# Point defects in crystals that contain selenium: gap between filled and empty levels and maximum atomic spin moment

The table lists 7 point defects in crystals that contain selenium. For each crystal it gives the gap between filled and empty levels and maximum atomic spin moment. All values were calculated with r2SCAN+rVV10 in VASP. Before these calculations, the structures had been relaxed with r2SCAN.

| crystal | crystal structure | defect | gap between filled and empty levels (eV) | max. spin moment of an atom (μB) |
|---|---|---|---|---|
| Na2SeO4 | Fddd | Se vacancy, cell of 27 atoms | 2.4 | 1.28 |
| Sn2SeS3 | Imm2 | N-doped, cell of 24 atoms | 0.9 | 0.60 |
| Mg2CdSe2S | Cmc2_1 | 25% As | 0.6 | 0.33 |
| Mg2SeS | R3m | Mg vacancy (next to 1 S and 3 Se), cell of 31 atoms | 0.4 | 0.38 |
| VCu3Se4 | P-43m | Zn-doped, cell of 32 atoms | 0.1 | 0.71 |
| Mg4CdSe5 | R3m | Mg vacancy (site 3 of 4), cell of 29 atoms | 0.0 | 0.28 |
| YHSe | P-6m2 | Sb-doped, cell of 24 atoms | 0.0 | 0.26 |

Crystals with a larger gap between filled and empty levels mostly have a larger maximum atomic spin moment as well. This is a tendency, not a strict rule. Mg2CdSe2S with 25% As and Zn-doped VCu3Se4 go against this tendency. Mg2CdSe2S with 25% As has the larger gap between filled and empty levels, 0.6 eV against 0.1 eV. Yet its maximum atomic spin moment is smaller, 0.33 μB against 0.71 μB.